I ran vdW-DF-cx calculations in SIESTA for 6 crystals of space group P4mm that contain chlorine, and the table collects the resulting volume per atom and band gap.

```
crystal,volume per atom (Å³),band gap (eV)
Mn2PCl,18.611,0.000
KInBrCl,28.729,2.597
Mn2SbCl,21.811,0.000
NaInBrCl,25.966,2.149
CsInBrCl,32.105,2.684
Mn2BiCl,22.494,0.000
```

Of all the entries, CsInBrCl comes out with the largest volume per atom (32.105 Å³) and Mn2PCl with the smallest (18.611 Å³). If you compare band gaps and volumes per atom, the crystals with the larger band gaps mostly also have the larger volumes per atom. The mean volume per atom is 28.933 Å³ for the 3 crystals that contain indium and 20.972 Å³ for all the others.